In this round I calculated minimum direct gaps for 9 crystals of three elements using VASP with G0W0@PBE, and I list the values here. Before these calculations, the structures had been relaxed with PBE. The mean atomic mass column is taken from the formulas and not from any of the runs.

```
crystal                    minimum direct gap (eV)  mean atomic mass (u)
HgHF (half-Heusler)                          1.679                 73.53
MgZnBr4 (Cmmm)                               4.080                 68.22
Zn3HgS4 (P3m1)                               1.445                 65.62
InAgO2 (R-3m)                                1.968                 63.67
ZrHfO4 (R-3m)                                5.028                 55.62
CsSrF3 (cubic perovskite)                    9.476                 55.50
HfSi3O8 (P2/m)                               3.857                 32.56
SiGeO4 (I4_1md)                              5.057                 27.45
NaHO (Cmcm)                                  5.620                 13.33
```

On the whole, a lower mean atomic mass is mostly found in the crystals whose minimum direct gap is larger. The trend fails for MgZnBr4 and InAgO2. MgZnBr4 leads in minimum direct gap, 4.080 eV to 1.968 eV, and yet its mean atomic mass of 68.22 u is higher than the 63.67 u of InAgO2.

CsSrF3 comes out with the largest minimum direct gap in the table, 9.476 eV, while the smallest minimum direct gap, 1.445 eV, belongs to Zn3HgS4. ZrHfO4 and SiGeO4 have nearly the same minimum direct gap (5.028 eV and 5.057 eV), yet their mean atomic mass differs clearly, at 55.62 u against 27.45 u.